Films that contain zinc: electron affinity and minimum direct gap

The table lists electron affinity and minimum direct gap for 13 films that contain zinc. All values were calculated with LDA in CP2K 2026.2. Before these calculations, the structures had been relaxed with PBEsol.

```
crystal             crystal structure    film  electron affinity (eV)  minimum direct gap (eV)
Mg2ZnO3(001)                   I4/mmm   6.3 Å                   2.688                    3.128
Mg4ZnO5(010)                     Immm   4.2 Å                   2.716                    2.563
Zn4CdSe5(11-20)                   R3m   4.0 Å                   3.576                    2.285
ZnHg4Te4Se(11-20)                 R3m   4.5 Å                   3.742                    1.546
Zn5Te3S2(11-20)                   R3m   6.1 Å                   3.853                    1.904
MgZnSe2(11-20)                    R3m   8.2 Å                   3.893                    2.150
Zn3Cd2Se2S3(11-20)                R3m   6.0 Å                   4.032                    2.033
Zn2SeS(10-10)                  P6_3mc  16.8 Å                   4.158                    1.426
MgZn3O4(010)                       Cm   4.9 Å                   4.319                    1.829
Zn3CdHgSe5(100)                  Imm2   8.2 Å                   4.341                    1.172
ZnCd3Se4(11-20)                  P3m1  10.5 Å                   4.436                    1.384
Zn3Hg2S5(11-20)                   R3m   7.8 Å                   4.503                    1.460
ZnGeO3(11-20)                     R-3   7.5 Å                   5.646                    1.882
```

The electron affinity ranges from 2.688 eV for Mg2ZnO3(001) to 5.646 eV for ZnGeO3(11-20). As a rule, a larger minimum direct gap comes with a smaller electron affinity. The rule is not strict. Compare ZnGeO3(11-20) with Zn2SeS(10-10). ZnGeO3(11-20) has the larger minimum direct gap: 1.882 eV against 1.426 eV. Its electron affinity is larger, though: 5.646 eV against 4.158 eV. For the 4 crystals that contain magnesium, the mean electron affinity comes to 3.404 eV. For all other crystals, it comes to 4.254 eV. Zn5Te3S2(11-20) and ZnGeO3(11-20) have nearly the same minimum direct gap: 1.904 eV and 1.882 eV. Their electron affinity differs clearly: 3.853 eV against 5.646 eV.